This entry collects the gap between filled and empty levels and defect formation energy of 8 point defects in crystals that contain oxygen. All values come from PBEsol calculations run in VASP.

```
crystal       crystal structure                                             defect  gap between filled and empty levels (eV)  defect formation energy (eV)
LuScAlInO6                   R3                In-on-Al antisite, cell of 40 atoms                                      3.34                         3.949
LaGaO3                     Imma                Ga-on-La antisite, cell of 30 atoms                                      2.52                         6.074
MgZnO2                     P3m1  Zn-on-Mg antisite (site 2 of 2), cell of 32 atoms                                      1.45                         2.398
ZrHf2TiO8                 P-42m                  Ti interstitial, cell of 25 atoms                                      0.71                         1.357
Cu7AgO4                    P2/m         Cu vacancy (site 3 of 4), cell of 23 atoms                                      0.00                         0.523
Mg2AlInP2O10               P2_1                  Li interstitial, cell of 33 atoms                                      0.00                        −0.298
PbTiO3                     P4mm                  Li interstitial, cell of 31 atoms                                      0.00                        −0.107
YAgO2                  P6_3/mmc                  Cu interstitial, cell of 33 atoms                                      0.00                         2.100
```

As a rule, though with exceptions, a crystal whose gap between filled and empty levels is larger also has a higher defect formation energy. Compare the In-on-Al antisite in LuScAlInO6 with the Ga-on-La antisite in LaGaO3. The former has the larger gap between filled and empty levels, 3.34 eV against 2.52 eV, but its defect formation energy is lower, 3.949 eV against 6.074 eV.

These are neutral defects, and each energy refers to exchanging atoms with the pure elements.